## Table of maximum shift of a host atom, density of states near the Fermi level and outward shift of the neighbours for copper vacancies

Here we collect the maximum shift of a host atom, density of states near the Fermi level and outward shift of the neighbours of 14 copper vacancies. The values come from calculations with PBE, run in VASP.

\begin{tabular}{lrrrrr}
\hline
crystal & crystal structure & defect & max. shift of a host atom (Å) & DOS within 0.4 eV of the Fermi level (states/eV per atom) & mean outward shift of neighbours (Å) \\
\hline
Al3CuPt & P-3m1 & Cu vacancy, cell of 29 atoms & 0.10 & 0.201 & 0.0 \\
Al5CuMo2 & P4/mmm & Cu vacancy, cell of 31 atoms & 0.02 & 0.221 & 0.0 \\
Al2NiCu & P4/mmm & Cu vacancy, cell of 31 atoms & 0.07 & 0.267 & -0.1 \\
AlCuPt2 & P4/mmm & Cu vacancy, cell of 31 atoms & 0.05 & 0.273 & 0.0 \\
Al2CuAg2 & Immm & Cu vacancy, cell of 34 atoms & 0.08 & 0.317 & 0.0 \\
LiCu3 & I4/mmm & Cu vacancy (site 2 of 2), cell of 31 atoms & 0.12 & 0.323 & 0.0 \\
Al3CuAg2 & P3m1 & Cu vacancy, cell of 23 atoms & 0.07 & 0.323 & 0.0 \\
Cu2Sb & P4/nmm & Cu vacancy (9-fold site), cell of 23 atoms & 0.08 & 0.328 & 0.0 \\
La2CuAgSb4 & P-4m2 & Cu vacancy, cell of 31 atoms & 0.04 & 0.348 & 0.0 \\
MgCuSn & half-Heusler & Cu vacancy, cell of 23 atoms & 0.14 & 0.355 & 0.0 \\
MgCu2 & cubic Laves & Cu vacancy, cell of 23 atoms & 0.05 & 0.363 & -0.1 \\
CuSi2P3 & P3m1 & Cu vacancy, cell of 23 atoms & 0.27 & 0.367 & -0.2 \\
Al4CuPtIr2 & Pm & Cu vacancy, cell of 31 atoms & 0.08 & 0.458 & 0.0 \\
CuPt & P4/mmm & Cu vacancy (next to 12 Cu), cell of 23 atoms & 0.06 & 0.804 & 0.0 \\
\hline
\end{tabular}

The Cu vacancy in CuPt has the highest density of states near the Fermi level in the table, 0.804 states/eV per atom. The Cu vacancy in Al3CuPt has the lowest, 0.201 states/eV per atom. We find no clear link between the outward shift of the neighbours and the density of states near the Fermi level here.